**A table of volume per atom and band gap for crystals of space group I-42d**

The table lists the volume per atom and band gap of 17 crystals of space group I-42d, calculated with vdW-DF-cx in SIESTA.

| crystal | volume per atom (Å³) | band gap (eV) |
|---|---|---|
| SiSn3 | 25.1 | 0.000 |
| SiSnAs2 | 24.2 | 0.000 |
| Si3Sn | 18.8 | 0.000 |
| AlCuO2 | 11.0 | 0.000 |
| CdSiAs2 | 24.4 | 0.500 |
| CdGeP2 | 23.0 | 0.647 |
| ZnSnP2 | 23.1 | 0.751 |
| MgSnN2 | 14.4 | 0.999 |
| AlCuTe2 | 27.9 | 1.194 |
| AlAgSe2 | 24.9 | 1.269 |
| MgGeP2 | 22.8 | 1.459 |
| CuBSe2 | 17.4 | 1.704 |
| AlCuS2 | 18.6 | 1.993 |
| AlAgS2 | 21.3 | 2.032 |
| Ge2SiN4 | 11.0 | 2.348 |
| Mg2TeSe | 30.3 | 2.510 |
| MgSiN2 | 10.9 | 3.443 |

The volume per atom is 18.8 Å³ for Si3Sn and 18.6 Å³ for AlCuS2, nearly equal, whereas the band gap is clearly different at 0.000 eV and 1.993 eV respectively. No consistent trend links the band gap to the volume per atom here. Averaged over the 3 crystals that contain nitrogen, the band gap is 2.263 eV, against 1.004 eV for the rest.